## Mean nearest-neighbour distance and surface energy computed for films with (11-20) faces

For 11 films with (11-20) faces we compute the mean nearest-neighbour distance and surface energy with MEAM, using LAMMPS, and collect the results in the table below.

| crystal | crystal structure | film | mean nearest-neighbour distance (Å) | surface energy (J/m²) |
|---|---|---|---|---|
| AlN(11-20) | wurtzite | 11.0 Å | 1.879 | 1.79 |
| Fe5Ni(11-20) | R-3m | 7.8 Å | 2.340 | 1.02 |
| FeCo(11-20) | WC type | 3.7 Å | 2.388 | 2.35 |
| Al2Co(11-20) | P-3m1 | 4.1 Å | 2.408 | 1.47 |
| NiCu3(11-20) | R-3m | 5.0 Å | 2.439 | 1.51 |
| NiCu(11-20) | R-3m | 6.2 Å | 2.453 | 1.66 |
| NiPt(11-20) | R-3m | 9.5 Å | 2.547 | 2.10 |
| CuPt(11-20) | R-3m | 6.8 Å | 2.557 | 1.94 |
| CoPd(11-20) | WC type | 8.0 Å | 2.565 | 2.05 |
| Rh(11-20) | hcp | 6.8 Å | 2.665 | 2.89 |
| Ir(11-20) | hcp | 8.3 Å | 2.705 | 2.97 |

A larger mean nearest-neighbour distance tends to go with a higher surface energy in this table. One exception concerns Al2Co(11-20) and AlN(11-20): Al2Co(11-20) has the larger mean nearest-neighbour distance, 2.408 Å compared with 1.879 Å, but its surface energy, 1.47 J/m², is lower than the 1.79 J/m² of AlN(11-20).